The table collects the calculated density of states near the Fermi level and formation energy of 9 crystals that contain phosphorus, obtained with LDA as implemented in SIESTA 5.4.2. It should be kept in mind that the mean atomic mass follows from the formula and is not a calculated result.

| crystal | structure | DOS within 0.2 eV of the Fermi level (states/eV per atom) | formation energy (eV/atom) | mean atomic mass (u) |
|---|---|---|---|---|
| WPBr | P-6m2 | 0.8 | −0.0471 | 98.2 |
| ZrHfNiP | Pm | 0.7 | −1.0827 | 89.8 |
| Ti2Pb2P3F3 | Pmmm | 0.5 | −1.5081 | 66.0 |
| AlIn2P3 | P-3m1 | 0.5 | −0.1331 | 58.3 |
| Zn3P2 | Pn-3m | 0.1 | 0.0593 | 51.6 |
| BSbP2 | P-4m2 | 0.3 | 0.1522 | 48.6 |
| InP2BrO4 | P4/mmm | 0.1 | −1.3382 | 40.1 |
| LiZrSiP | P4/nmm | 0.2 | −0.9675 | 39.3 |
| AlBP2 | P-3m1 | 0.3 | 0.0257 | 24.9 |

A broad positive relation between density of states near the Fermi level and mean atomic mass is seen: the crystals with a higher density of states near the Fermi level mostly show a higher mean atomic mass. Counter to the trend, AlBP2 shows a mean atomic mass of 24.9 u, which is lower than the 51.6 u found for Zn3P2, even though AlBP2 has the higher density of states near the Fermi level (0.3 states/eV per atom against 0.1 states/eV per atom).

The synthesizability of these crystals is not addressed by calculations of this kind, and some are known only on paper.